The table lists 6 crystals of the CsCl type. For each crystal it gives the density of states near the Fermi level and Drude plasma energy. All values were calculated with LDA (VWN) in FLEUR. The crystal structures were relaxed beforehand with PBEsol.

| crystal | DOS within 0.2 eV of the Fermi level (states/eV per atom) | Drude plasma energy (eV) |
|---|---|---|
| HfRu | 0.24 | 4.49 |
| ScAg | 0.86 | 4.91 |
| ZrRu | 0.32 | 4.95 |
| YCu | 0.59 | 5.22 |
| AlNi | 0.41 | 7.26 |
| MgAg | 0.28 | 8.53 |

Of all crystals here, ScAg has the highest density of states near the Fermi level. Its value is 0.86 states/eV per atom. The lowest density of states near the Fermi level is that of HfRu, at 0.24 states/eV per atom. Knowing the Drude plasma energy does not help to predict the density of states near the Fermi level for these crystals. ScAg has a Drude plasma energy of 4.91 eV, and ZrRu one of 4.95 eV. These are nearly equal. The density of states near the Fermi level is 0.86 states/eV per atom for ScAg but 0.32 states/eV per atom for ZrRu.